The numbers in this table are calculated, not measured: minimum direct gaps for 11 crystals that contain indium, from HSEsol runs in VASP. Structures come from an earlier relaxation with PBE. The column for mean atomic mass is just taken from the formula, no calculation involved.

```
crystal	structure	mean atomic mass (u)	minimum direct gap (eV)
In2SiGeO7	Cm	40	3.89
LuInSi2O7	C2	42	5.04
InF3	ReO3 type	43	6.34
YSc2InN4	I4/mmm	44	1.72
Al2GaInP4	P-4m2	45	2.35
GaInO3	R3c	47	3.10
In3BN4	P3m1	51	0.96
AlGa3InAs5	Imm2	73	0.92
AlGa2InAs4	R3m	73	0.74
AlIn3As2P2	Cm	73	1.03
InCuSe2	I-42d	84	0.54
```

- InF3 comes out with the largest minimum direct gap, 6.34 eV. The smallest minimum direct gap belongs to InCuSe2, at 0.54 eV.
- On the whole, crystals with a larger minimum direct gap have a lower mean atomic mass, though not every pair follows this.
- Compare InF3 with In2SiGeO7: minimum direct gap is 6.34 eV and 3.89 eV, mean atomic mass is 43 u and 40 u. So InF3 has the larger minimum direct gap but the higher mean atomic mass.
- GaInO3 and YSc2InN4 are another exception: GaInO3 has the larger minimum direct gap (3.10 eV against 1.72 eV), yet its mean atomic mass is higher than that of YSc2InN4 (47 u against 44 u).
- Among the crystals, 3 contain oxygen. Their mean minimum direct gap is 4.01 eV, against 1.82 eV for the remaining ones.

Calculations of this kind don't show whether all of these crystals can be made, and some exist only on paper.